# Computed density of states near the Fermi level, density and lattice parameter a of crystals of space group Pmm2 that contain nitrogen

This table collects calculated density of states near the Fermi level, density and lattice parameter a for 16 crystals of space group Pmm2 that contain nitrogen. The calculations used r2SCAN and were carried out in the unnamed code.

| crystal | DOS within 0.2 eV of the Fermi level (states/eV per atom) | density (g/cm³) | a (Å) |
|---|---|---|---|
| Ta2WMoN4 | 0.39 | 13.9 | 2.8688 |
| HfTa2NbN4 | 0.42 | 12.9 | 2.9711 |
| WMoN2 | 0.51 | 12.6 | 2.8530 |
| TaMoN2 | 0.38 | 12.1 | 2.8625 |
| Ta2NbRuN4 | 0.41 | 11.9 | 2.9518 |
| Ta2NbVN4 | 0.06 | 11.3 | 2.9047 |
| HfNbN2 | 0.54 | 10.9 | 2.8817 |
| NbMoN2 | 0.39 | 8.6 | 2.8544 |
| Nb3MoN4 | 0.24 | 8.5 | 2.9513 |
| ZrHfTi2N4 | 0.28 | 8.2 | 3.0557 |
| HfTi2VN4 | 0.54 | 8.1 | 2.9530 |
| VMoN2 | 0.48 | 7.8 | 2.7320 |
| AlGa3Bi3N | 0.41 | 7.2 | 3.3814 |
| ZrNbCN | 0.69 | 7.2 | 2.8807 |
| AlInAsN | 0.22 | 5.3 | 3.4494 |
| AlBPN | 0.16 | 3.1 | 2.7204 |

AlInAsN shows the largest lattice parameter a in the table (3.4494 Å). The smallest lattice parameter a belongs to AlBPN (2.7204 Å). In this set, the lattice parameter a does not follow the density in any clear way.

Crystals that contain aluminium, 3 in total, average 3.1837 Å in lattice parameter a, compared with 2.9016 Å for the remaining ones. Replacing one element by the next heavier one in its group raises the lattice parameter a at every step: VMoN2 2.7320 Å, NbMoN2 2.8544 Å, TaMoN2 2.8625 Å.